Listed below are 13 crystals of four elements with their minimum direct gaps, as computed with PBE in VASP 6.6.1. These calculations used structures relaxed in advance with PBEsol. The mean atomic mass is determined by the formula and requires no calculation.

| crystal | minimum direct gap (eV) | mean atomic mass (u) |
|---|---|---|
| ZnCdW2O8 (P2) | 3.000 | 56.1 |
| SrZr2SnO6 (P4/mmm) | 2.941 | 48.5 |
| Si2GeSnO8 (P2/m) | 2.469 | 31.3 |
| ZrHfPb2O6 (P4/mmm) | 2.461 | 78.0 |
| RbK3Na4S4 (P-43m) | 2.339 | 35.2 |
| KLiTa2O6 (Pmm2) | 2.332 | 50.4 |
| ZrHfTi2O8 (Pmm2) | 2.263 | 41.1 |
| MgZnIn4O8 (F-43m) | 1.698 | 48.4 |
| SrTaNO2 (Pmc2_1) | 1.232 | 62.9 |
| Sr2NbAlO6 (P4/mmm) | 1.102 | 39.1 |
| Mg2Zn3CdO6 (Cm) | 0.955 | 37.8 |
| Ba2TiPbO6 (P4/mmm) | 0.419 | 62.6 |
| AlB2AsP2 (Imm2) | 0.282 | 30.9 |

For these crystals, the minimum direct gap and the mean atomic mass appear unrelated. Si2GeSnO8 and ZrHfPb2O6 differ little in minimum direct gap, 2.469 eV compared with 2.461 eV, but considerably in mean atomic mass, 31.3 u compared with 78.0 u.